This table holds calculated values for 12 single layers. It gives their band gap and mean nearest-neighbour distance. r2SCAN in the unnamed code was used.

```
crystal,band gap (eV),mean nearest-neighbour distance (Å)
InSe,1.95,2.651
VWSeS3,0.00,2.390
NbMoSe4,0.00,2.553
Co2Br3Cl3,1.65,2.307
Bi2Sb4Se9,0.78,2.838
Hf3SeS5,1.44,2.555
Bi2Sb2Te2SeS3,1.35,2.721
NbO2,0.00,2.071
Ga6Te4SeS,2.02,2.491
GaIn3S4,2.19,2.449
CaBiS2F,1.04,2.503
Ta2W2MoS10,0.00,2.418
```

In this table, the mean nearest-neighbour distance does not follow the band gap in any clear way. The largest value of the mean nearest-neighbour distance is 2.838 Å, for Bi2Sb4Se9. The smallest is 2.071 Å, for NbO2.